## Table of Poisson's ratio, density and longitudinal speed of sound for crystals of space group P3m1 that contain arsenic

The table below lists the Poisson's ratio, density and longitudinal speed of sound of 11 crystals of space group P3m1 that contain arsenic. All values were calculated with PET-OMat-S in UPET.

| crystal | Poisson's ratio | density (g/cm³) | longitudinal speed of sound (km/s) |
|---|---|---|---|
| Al3Ga3As5P | 0.24 | 4.15 | 5.4 |
| Al2SbAs | 0.26 | 3.88 | 5.1 |
| Al3Ga3SbAs5 | 0.24 | 4.40 | 5.0 |
| AlGaInAs3 | 0.27 | 4.72 | 4.6 |
| Al2GaSb2As | 0.25 | 4.40 | 4.6 |
| Ga3SbAsP | 0.24 | 4.87 | 4.5 |
| AlGa3SbAs3 | 0.25 | 4.76 | 4.5 |
| AlSbAsN | 0.40 | 4.72 | 4.2 |
| GaInAs2 | 0.26 | 5.19 | 4.1 |
| In4As3P | 0.28 | 5.14 | 4.1 |
| GaIn2Sb2As | 0.28 | 5.33 | 3.6 |

When the crystals were compared, those with a higher density mostly had a lower longitudinal speed of sound. This did not hold for Ga3SbAsP and AlSbAsN. The density of Ga3SbAsP was higher, 4.87 g/cm³ against 4.72 g/cm³, yet its longitudinal speed of sound was higher, 4.5 km/s against 4.2 km/s.